A survey of density of states near the Fermi level and defect formation energy in point defects in crystals that contain arsenic

Here we compare 15 point defects in crystals that contain arsenic in terms of their density of states near the Fermi level and defect formation energy. The values were computed with PBE, using VASP 6.6.1.

```
crystal	crystal structure	defect	DOS within 0.4 eV of the Fermi level (states/eV per atom)	defect formation energy (eV)
Ca3VAs2C	P-6m2	As-on-C antisite, cell of 28 atoms	0.65	-2.3
AlGaAsN	P3m1	Ga-on-Al antisite (4-fold site), cell of 32 atoms	0.09	0.3
Ni2SbAs	P-6m2	Ni vacancy, cell of 31 atoms	0.58	0.6
In3SbAsN	P3m1	In vacancy (next to 1 As and 3 Sb), cell of 23 atoms	0.31	0.8
MnCuAs	Pnma	As-on-Cu antisite, cell of 24 atoms	0.64	0.8
Ga3Sb2As	P3m1	Ga interstitial, cell of 25 atoms	0.13	1.5
Ga2SbAs	R3m	Sb-on-Ga antisite (next to 3 As and 1 Sb), cell of 28 atoms	0.10	1.5
Sn6As3I2Cl	C2/m	I vacancy, cell of 35 atoms	0.19	1.6
SiAs2	Pa-3	Si interstitial, cell of 25 atoms	0.25	1.8
GeAs	I4mm	Ge interstitial, cell of 33 atoms	0.30	2.1
CaAl2InAs	P3m1	As-on-Ca antisite, cell of 30 atoms	0.41	2.6
GaIn2SbAs2	P3m1	In vacancy (next to 4 As), cell of 23 atoms	0.36	2.8
PdAs2	Pa-3	Pd interstitial, cell of 25 atoms	0.36	2.8
BaRu2As2	I4/mmm	Ba interstitial, cell of 26 atoms	0.38	3.9
Ta2AsP	Imm2	P vacancy, cell of 35 atoms	0.30	4.4
```

The density of states near the Fermi level does not follow the defect formation energy in any recognisable way across this set. The defect formation energy is highest for the P vacancy in Ta2AsP (4.4 eV) and lowest for the As-on-C antisite in Ca3VAs2C (-2.3 eV). We treat the defects as neutral, and take the pure elements as the source and sink of the exchanged atoms.